Volume per atom and density for a set of crystals that contain zirconium

Below are volume per atom and density of 14 crystals that contain zirconium, calculated with LDA using VASP. Mean atomic masses come straight from the formulas, not from the calculations.

| crystal | structure | volume per atom (Å³) | density (g/cm³) | mean atomic mass (u) |
|---|---|---|---|---|
| Sc4ZrHfSi2O14 | Cm | 12.616 | 4.37 | 33.17 |
| ZrHf2Al | Pmm2 | 19.705 | 10.01 | 118.80 |
| ZrWSi2Ge2 | Amm2 | 15.245 | 8.65 | 79.42 |
| ZrSi3O8 | P2/m | 8.856 | 4.74 | 25.29 |
| ZrTa2C3 | I4/mmm | 11.325 | 11.95 | 81.53 |
| Zr4CdSnC2 | P-6m2 | 17.380 | 7.41 | 77.50 |
| Zr2HfPb3O9 | Cmmm | 13.828 | 9.02 | 75.10 |
| ZrClF | P6_3/mmc | 21.622 | 3.73 | 48.56 |
| Zr2SiN4 | Pm | 14.236 | 4.44 | 38.08 |
| ZrAl3 | Cu3Au type | 16.541 | 4.32 | 43.04 |
| ZrHfW2N2 | P4mm | 12.995 | 14.17 | 110.90 |
| ZrNb4N5 | R-3m | 10.578 | 8.37 | 53.29 |
| Sr2ZrPbO6 | Fm-3m | 14.363 | 6.59 | 56.97 |
| ZrO2 | rutile | 12.495 | 5.46 | 41.07 |

Density ranges from 3.73 g/cm³ for ZrClF up to 14.17 g/cm³ for ZrHfW2N2. As a rule, the entries with a higher density are also those with a higher mean atomic mass. The trend does not hold for ZrSi3O8 and ZrClF. Although the density of ZrSi3O8 is higher (4.74 g/cm³ versus 3.73 g/cm³), its mean atomic mass is lower (25.29 u versus 48.56 u). ZrClF is the less dense of the two even with heavier atoms. The reason is the room they take, 21.622 Å³ per atom compared with 8.856 Å³ for ZrSi3O8, because density is mass per atom over volume per atom. For the 4 entries that contain hafnium, the mean density comes to 9.39 g/cm³, while the rest come to 6.57 g/cm³.